We look at 14 crystals that contain sulfur in this table. The columns hold the minimum optical phonon frequency, density and maximum zone-centre phonon frequency without LO shift. Every value was calculated with the chgnet package using CHGNet 0.3.0+D3(BJ).

| crystal | structure | min. optical phonon at Γ (cm⁻¹) | density (g/cm³) | max. phonon at Γ, no LO shift (cm⁻¹) |
|---|---|---|---|---|
| WSeS | P-3m1 | 19 | 8.719 | 382.31 |
| MoSeS | P-6m2 | 21 | 6.193 | 402.78 |
| Mg2SeS | P3m1 | 23 | 2.767 | 317.40 |
| CdHgS2 | P-4m2 | 33 | 6.110 | 319.12 |
| CdZnS2 | P3m1 | 40 | 4.535 | 291.68 |
| TiS3 | P2_1/m | 44 | 3.376 | 595.21 |
| Cd2SeS | P-4m2 | 49 | 5.184 | 222.86 |
| ZnCdSeS | P3m1 | 54 | 5.018 | 261.70 |
| HfTiS4 | P2/m | 59 | 4.944 | 328.41 |
| CdS | wurtzite | 63 | 4.740 | 287.84 |
| ZnS | wurtzite | 85 | 4.139 | 278.47 |
| Zn2SeS | P-4m2 | 88 | 4.786 | 266.33 |
| ZrS2 | CdI2 type | 124 | 3.778 | 313.27 |
| HfS2 | CdI2 type | 143 | 6.147 | 303.03 |

For WSeS the density is 8.719 g/cm³. No crystal in the table goes above that. For Mg2SeS it is 2.767 g/cm³, and none goes below. In this table, knowing the minimum optical phonon frequency of a crystal tells you little about its density. The two are not clearly linked.